Values of band gap, electron affinity and ionisation energy in films that contain zinc

We computed the band gap, electron affinity and ionisation energy of 6 films that contain zinc at the AM05 level in SIESTA, and the table gathers the values. Before the calculations reported here, each structure was relaxed with PBE.

\begin{tabular}{lrrrrr}
\hline
crystal & crystal structure & film & band gap (eV) & electron affinity (eV) & ionisation energy (eV) \\
\hline
ZnSiO3(100) & C2/m & 11.8 Å & 1.3 & 4.929 & 6.225 \\
ZnCd2Te3(11-20) & P3m1 & 6.8 Å & 1.7 & 3.562 & 5.276 \\
ZnSe(110) & zinc blende & 10.1 Å & 1.9 & 3.828 & 5.773 \\
Zn4HgTeSe4(100) & Imm2 & 4.2 Å & 2.0 & 3.490 & 5.527 \\
MgZnO2(100) & C2/m & 19.3 Å & 2.3 & 2.629 & 4.896 \\
CdZnS2(11-20) & P3m1 & 4.0 Å & 3.0 & 3.322 & 6.313 \\
\hline
\end{tabular}

The band gap is largest for CdZnS2(11-20) (3.0 eV) and smallest for ZnSiO3(100) (1.3 eV). Crystals with a larger band gap tend to have a smaller electron affinity, though not necessarily without exceptions. The trend does not hold for ZnSe(110) and ZnCd2Te3(11-20). Although the band gap of ZnSe(110) is larger (1.9 eV versus 1.7 eV), its electron affinity (3.828 eV) is larger than that of ZnCd2Te3(11-20) (3.562 eV).